Calculated effective electron mass and band gap for crystals that contain caesium

Here you find 7 crystals that contain caesium, each with its effective electron mass and band gap. These numbers come from LDA calculations run in FLEUR MaX-R8.1. The atomic positions and cell shapes were relaxed with r2SCAN first.

| crystal | structure | electron mass (mₑ) | band gap (eV) |
|---|---|---|---|
| CsCaBr3 | cubic perovskite | 0.321 | 4.07 |
| CsBr | CsCl type | 0.297 | 4.03 |
| CsI | CsCl type | 0.273 | 3.43 |
| CsCdF3 | cubic perovskite | 0.391 | 3.04 |
| CsPbBr3 | cubic perovskite | 0.201 | 1.52 |
| CsPbIBr2 | P4/mmm | 0.168 | 1.34 |
| CsPbI3 | cubic perovskite | 0.162 | 1.31 |

Of all crystals here, CsPbI3 comes out with the smallest effective electron mass, 0.162 mₑ. At the other end is CsCdF3, with 0.391 mₑ. In most cases, the crystal with the larger band gap also has the larger effective electron mass. CsBr and CsCdF3 go against this tendency. With a band gap of 4.03 eV, CsBr is above CsCdF3 (3.04 eV), while the effective electron mass of CsBr, 0.297 mₑ, is smaller than that of CsCdF3, 0.391 mₑ. Splitting the table helps here: the 3 crystals that contain lead have an average effective electron mass of 0.177 mₑ, the other crystals one of 0.321 mₑ.